## Calculated outward shift of the neighbours and maximum shift of a host atom of titanium vacancies

The table lists the outward shift of the neighbours and maximum shift of a host atom of 8 titanium vacancies, calculated with r2SCAN in the unnamed plane-wave code.

| crystal | crystal structure | defect | mean outward shift of neighbours (Å) | max. shift of a host atom (Å) |
|---|---|---|---|---|
| Zr2HfTiO8 | I-4 | Ti vacancy, cell of 47 atoms | 0.17 | 0.17 |
| Ti5SnN6 | C2/m | Ti vacancy (site 3 of 3), cell of 23 atoms | 0.13 | 0.17 |
| Ti5Ru4W | P4/mmm | Ti vacancy (site 1 of 3), cell of 39 atoms | 0.01 | 0.12 |
| TiPtSi | Pnma | Ti vacancy, cell of 23 atoms | -0.02 | 0.12 |
| Ti6Ga2C | P4/mmm | Ti vacancy (12-fold site), cell of 35 atoms | -0.03 | 0.21 |
| Ti3Ga | P6_3/mmc | Ti vacancy, cell of 23 atoms | -0.04 | 0.17 |
| ZrTiH2 | Pmmm | Ti vacancy, cell of 31 atoms | -0.07 | 0.12 |
| TiTaSi2 | P-6m2 | Ti vacancy, cell of 35 atoms | -0.07 | 0.13 |

The maximum shift of a host atom and the outward shift of the neighbours show no systematic relation here.